# Lattice parameter a, density of states near the Fermi level and Fermi velocity of crystals with the hcp structure

The table listed the lattice parameter a, density of states near the Fermi level and Fermi velocity of 8 crystals with the hcp structure, calculated with PW91 in SIESTA 5.4.2.

| crystal | a (Å) | DOS within 0.2 eV of the Fermi level (states/eV per atom) | mean Fermi velocity (×10⁵ m/s) |
|---|---|---|---|
| Ru | 2.727 | 0.8 | 6.65 |
| Rh | 2.729 | 1.7 | 3.89 |
| Tc | 2.762 | 1.1 | 5.05 |
| Pt | 2.767 | 2.0 | 3.57 |
| Ag | 2.947 | 0.3 | 13.06 |
| Cd | 3.056 | 0.3 | 12.14 |
| Sc | 3.308 | 2.0 | 2.29 |
| Na | 3.745 | 0.4 | 11.05 |

Na showed the largest lattice parameter a in the table (3.745 Å), while the smallest lattice parameter a, 2.727 Å, was found for Ru. No clear relation between the density of states near the Fermi level and the lattice parameter a appeared in this table.